For 8 point defects in crystals that contain platinum I have put together the distance to the site's neighbours and change in volume per atom below. None of these numbers are measured. They come from PBE calculations run in CP2K 2026.2.

```
crystal   crystal structure                                            defect  mean distance to neighbours (Å)  change in volume (%)
Pt2Rh             CdI2 type  25% Pd, +1.5% biaxial strain in the (0001) plane                             2.80                 0.426
ZnAu5Pt6              P-6m2                                            20% Ag                             2.86                -0.239
Al3Pt2                P-3m1                        Pd-doped, cell of 30 atoms                             2.72                 0.010
Al2CoPt              P4/mmm                                            25% Pd                             2.79                -0.135
YPtBi          half-Heusler                        Ag-doped, cell of 24 atoms                             2.98                -0.360
PdPt3Si4               Amm2                                          8.33% Co                             2.40                -1.586
NiPtSi2              Pmn2_1                                          6.25% In                             2.70                 2.147
PtSb2                  Pa-3                                          6.25% Bi                             2.83                 0.823
```

The change in volume per atom does not follow the distance to the site's neighbours in any obvious way in this set. The change in volume per atom ranges from -1.586 % for PdPt3Si4 with 8.33% Co up to 2.147 % for NiPtSi2 with 6.25% In. A similar distance to the site's neighbours does not guarantee a similar change in volume per atom. Pd-doped Al3Pt2 and NiPtSi2 with 6.25% In sit at 2.72 Å and 2.70 Å, yet their change in volume per atom values are 0.010 % and 2.147 %.